# Crystals that contain barium compared by effective hole mass, elastic constant C13, elastic constant C11 and bulk modulus

This table covers 10 crystals that contain barium. Its columns hold the effective hole mass, elastic constant C13, elastic constant C11 and bulk modulus, which we obtain from PBEsol calculations in VASP 6.6.1.

| crystal | hole mass (mₑ) | C13 (GPa) | C11 (GPa) | bulk modulus (GPa) |
|---|---|---|---|---|
| Ba2MgS3 (P-3m1) | 0.5 | 39.57 | 72.2 | 52.9 |
| Ba2SbCl (R-3m) | 0.6 | 17.31 | 47.6 | 22.6 |
| BaSe3 (P-42_1m) | 0.7 | 21.68 | 58.7 | 36.0 |
| BaTiSe3 (P3m1) | 0.8 | 40.82 | 82.7 | 55.6 |
| BaCu2O2 (I4_1/amd) | 0.8 | 68.13 | 106.3 | 76.9 |
| Ba2SrCl6 (P-62m) | 1.1 | 27.45 | 65.5 | 40.4 |
| BaSr2Hf3O9 (P4/mmm) | 1.3 | 78.94 | 366.6 | 175.2 |
| Ba2TaAlO6 (P4/mmm) | 1.4 | 106.30 | 343.8 | 172.7 |
| Ba2SnS3 (P-3m1) | 1.6 | 40.88 | 81.8 | 50.9 |
| BaAlSiH (P3m1) | 2.8 | 27.49 | 136.5 | 53.5 |

The bulk modulus is highest for BaSr2Hf3O9 and lowest for Ba2SbCl: 175.2 GPa against 22.6 GPa. Where the bulk modulus is higher, the elastic constant C11 tends to be higher too. The tendency fails for Ba2MgS3 against Ba2SnS3: the bulk modulus of Ba2MgS3 is higher (52.9 GPa versus 50.9 GPa), and still its elastic constant C11 is lower (72.2 GPa versus 81.8 GPa). If we take the 3 crystals that contain oxygen, their bulk modulus averages 141.6 GPa. The rest average 44.6 GPa.